Surface energy and mean nearest-neighbour distance, calculated for films that contain aluminium

The table lists the surface energy and mean nearest-neighbour distance of 11 films that contain aluminium, calculated with PET-OMAD-S+D3(BJ) in UPET 0.3.1.

| crystal | crystal structure | film | surface energy (J/m²) | mean nearest-neighbour distance (Å) |
|---|---|---|---|---|
| Al4SbAs3(010) | Cm | 6.2 Å | 0.993 | 2.4590 |
| Al2Ga3P5(11-20) | R3m | 3.9 Å | 1.039 | 2.2868 |
| YScAlN3(11-20) | P3m1 | 4.8 Å | 3.077 | 2.0564 |
| AlInP2(100) | Pmn2_1 | 6.0 Å | 1.054 | 2.3743 |
| Al5InP6(010) | Cm | 5.9 Å | 1.309 | 2.3452 |
| Al3In2As4P(010) | Imm2 | 4.1 Å | 0.840 | 2.4236 |
| TaAlO4(110) | C2/m | 7.2 Å | 1.213 | 1.7915 |
| AlGa2As3(010) | Imm2 | 6.0 Å | 0.929 | 2.4285 |
| Al4SbAsP2(010) | Cm | 10.1 Å | 1.016 | 2.3822 |
| AlGa2Sb3(100) | I-4m2 | 8.8 Å | 0.803 | 2.6290 |
| Al2GaAs3(11-20) | P3m1 | 4.0 Å | 0.888 | 2.4044 |

As a tendency, a larger mean nearest-neighbour distance goes with a lower surface energy. Compare Al4SbAs3(010) with Al3In2As4P(010): the mean nearest-neighbour distance is 2.4590 Å against 2.4236 Å, so larger for Al4SbAs3(010), while the surface energy of Al4SbAs3(010) is higher, 0.993 J/m² against 0.840 J/m². Of all the entries, AlGa2Sb3(100) has the largest mean nearest-neighbour distance, at 2.6290 Å. The smallest mean nearest-neighbour distance, 1.7915 Å, is found for TaAlO4(110).